### Volumes per atom of crystals of space group Imm2

Here are 14 crystals of space group Imm2. We calculated their volumes per atom with vdW-DF-cx, using SIESTA. One column doesn't come from the calculations: the mean atomic mass. You get that from the formula.

```
crystal    mean atomic mass (u)  volume per atom (Å³)
CuSi2P3                    35.4                 18.22
BaSrZr2O6                  50.3                 14.38
ZrHfWN3                    82.6                 11.21
In5As4P                    90.5                 28.34
SiGe3                      61.5                 22.83
In5P3N2                    69.5                 21.57
Ge3Sn                      84.1                 26.67
MgZn2O3                    33.8                 12.08
HfWGeSnO8                  56.8                 12.27
Zn5TeSeS3                  63.0                 22.30
ZrHfTiN3                   59.9                 11.06
ZnSn2SeS2                  74.3                 27.33
Ge3C                       57.5                 17.57
AlGaInSb3                  96.1                 31.57
```

Now compare the mean atomic mass with the volume per atom. A higher mean atomic mass mostly comes with a larger volume per atom. The trend isn't perfect. Compare ZrHfWN3 with CuSi2P3. Mean atomic mass: 82.6 u and 35.4 u. Volume per atom: 11.21 Å³ and 18.22 Å³. So ZrHfWN3 has the higher mean atomic mass, but its volume per atom is smaller. Same thing with ZrHfTiN3 and BaSrZr2O6. Look at mean atomic mass first. ZrHfTiN3 is at 59.9 u and BaSrZr2O6 is at 50.3 u, so ZrHfTiN3 has the higher mean atomic mass. Now volume per atom. ZrHfTiN3 is at 11.06 Å³ and BaSrZr2O6 is at 14.38 Å³. So the volume per atom of ZrHfTiN3 is smaller. ZrHfWN3 and Ge3Sn have nearly equal mean atomic masses, 82.6 u and 84.1 u. Their volumes per atom differ clearly, 11.21 Å³ and 26.67 Å³.